## Table of minimum direct gap and longitudinal speed of sound for crystals that contain magnesium

The table below lists the minimum direct gap and longitudinal speed of sound of 14 crystals that contain magnesium, all of which I calculated with PBE in VASP.

<table>
<tr><th>crystal</th><th>structure</th><th>minimum direct gap (eV)</th><th>longitudinal speed of sound (km/s)</th></tr>
<tr><td>Mg4HgTe5</td><td>Imm2</td><td>1.34</td><td>3.38</td></tr>
<tr><td>MgCd2Se3</td><td>P6_3mc</td><td>1.00</td><td>3.73</td></tr>
<tr><td>Mg3Cd3Se5S</td><td>P3m1</td><td>1.12</td><td>4.00</td></tr>
<tr><td>Mg3Te2S</td><td>I-4m2</td><td>2.03</td><td>4.20</td></tr>
<tr><td>Mg2TeS</td><td>R3m</td><td>1.44</td><td>4.52</td></tr>
<tr><td>MgSe</td><td>wurtzite</td><td>2.55</td><td>4.57</td></tr>
<tr><td>Mg3Se2S</td><td>I-4m2</td><td>2.69</td><td>5.02</td></tr>
<tr><td>BaMg2P2</td><td>P-3m1</td><td>1.76</td><td>5.60</td></tr>
<tr><td>Mg2Ge</td><td>antifluorite</td><td>0.96</td><td>5.93</td></tr>
<tr><td>Mg3N2O8</td><td>P2_1/c</td><td>5.14</td><td>6.85</td></tr>
<tr><td>Mg2SiSnO6</td><td>R3</td><td>3.47</td><td>7.68</td></tr>
<tr><td>Mg3ZnO4</td><td>Cmmm</td><td>3.20</td><td>8.16</td></tr>
<tr><td>Mg3ZnO4</td><td>Pm-3m</td><td>3.18</td><td>8.25</td></tr>
<tr><td>Mg4ZnO5</td><td>C2/m</td><td>3.68</td><td>8.41</td></tr>
</table>

As far as I can see, the longitudinal speed of sound tends to be higher where the minimum direct gap is larger, with some exceptions. I noticed at least one case that does not fit. With 2.03 eV, the minimum direct gap of Mg3Te2S is larger than the 0.96 eV of Mg2Ge, but the longitudinal speed of sound of Mg3Te2S is lower, at 4.20 km/s against 5.93 km/s. The 5 crystals that contain oxygen have a mean longitudinal speed of sound of 7.87 km/s, while the others have a mean of 4.55 km/s. At the top of the range for longitudinal speed of sound is Mg4ZnO5 with 8.41 km/s, and at the bottom is Mg4HgTe5 with 3.38 km/s.